Below are 14 crystals of space group F-43m that contain sulfur. For each one the density and lattice parameter a were calculated with PBE, using VASP 6.6.1.

```
crystal,density (g/cm³),a (Å)
ScSiS4,3.154,7.51
NdS5,4.855,7.47
TaPtS4,8.844,7.23
Sb3S5,2.953,10.57
ScGa5S,3.129,9.67
In2SiS5,2.415,10.48
ScPbS4,5.312,7.81
TiMoS4,4.947,7.15
VMoS4,5.198,7.06
ZnS7,3.071,8.56
NbInS4,5.042,7.62
As5S,5.591,7.85
La2AgS4,3.825,9.63
MgBPS4,1.600,9.32
```

Of all the crystals, TaPtS4 has the highest density. It is 8.844 g/cm³. At the other end stands MgBPS4, with 1.600 g/cm³. Sort the crystals by density. The lattice parameter a then mostly falls. So a higher density tends to mean a smaller lattice parameter a. The trend fails for As5S and NdS5. Their density values are 5.591 g/cm³ and 4.855 g/cm³. Their lattice parameter a values are 7.85 Å and 7.47 Å. The lattice parameter a of As5S is larger, although its density is higher. The density of ScSiS4 is 3.154 g/cm³, close to the 3.129 g/cm³ of ScGa5S. The lattice parameter a, however, is 7.51 Å for ScSiS4 and 9.67 Å for ScGa5S.